For 16 aluminium-doped crystals, the distance to the site's neighbours, density of states near the Fermi level and substitution energy below were calculated with PBEsol in Quantum ESPRESSO 7.5.

| crystal | crystal structure | defect | mean distance to neighbours (Å) | DOS within 0.4 eV of the Fermi level (states/eV per atom) | substitution energy (eV) |
|---|---|---|---|---|---|
| CdO | rock salt | Al-doped, cell of 32 atoms | 2.0020 | 0.04 | -3.8 |
| LaB6 | Pm-3m | Al-doped, cell of 28 atoms | 1.9976 | 0.13 | 3.8 |
| Cd | hcp | Al-doped, cell of 36 atoms | 3.0902 | 0.24 | 0.5 |
| Cr2CuSe4 | spinel | Al-doped, cell of 28 atoms | 2.3969 | 0.25 | -1.0 |
| ZnCu | R-3m | Al-doped, cell of 32 atoms | 2.5995 | 0.27 | -0.2 |
| TiSi2 | Cmcm | Al-doped, cell of 30 atoms | 2.7446 | 0.27 | 0.2 |
| MgCuSn | half-Heusler | Al-doped, cell of 24 atoms | 2.5765 | 0.31 | 0.3 |
| TiN | rock salt | Al-doped, cell of 32 atoms | 2.0373 | 0.37 | 1.7 |
| WSiC2 | P6_3mc | Al-doped, cell of 32 atoms | 2.0215 | 0.39 | 0.3 |
| Ti2Si3Ge | C222_1 | Al-doped, cell of 24 atoms | 2.8389 | 0.39 | 0.3 |
| MnTe | NiAs type | Al-doped, cell of 36 atoms | 2.9127 | 0.43 | 0.1 |
| IrRuO4 | P-42_1m | Al-doped, cell of 24 atoms | 1.9130 | 0.48 | -4.5 |
| Hf4Co7Ge6 | Im-3m | Al-doped, cell of 34 atoms | 2.5660 | 0.55 | 2.1 |
| YZn | CsCl type | Al-doped, cell of 32 atoms | 3.0753 | 0.89 | -0.2 |
| BeCo | CsCl type | Al-doped, cell of 32 atoms | 2.3146 | 0.94 | -0.2 |
| ZrCo2 | cubic Laves | Al-doped, cell of 24 atoms | 2.4301 | 1.21 | -0.6 |

Here the distance to the site's neighbours does not follow the substitution energy in any clear pattern.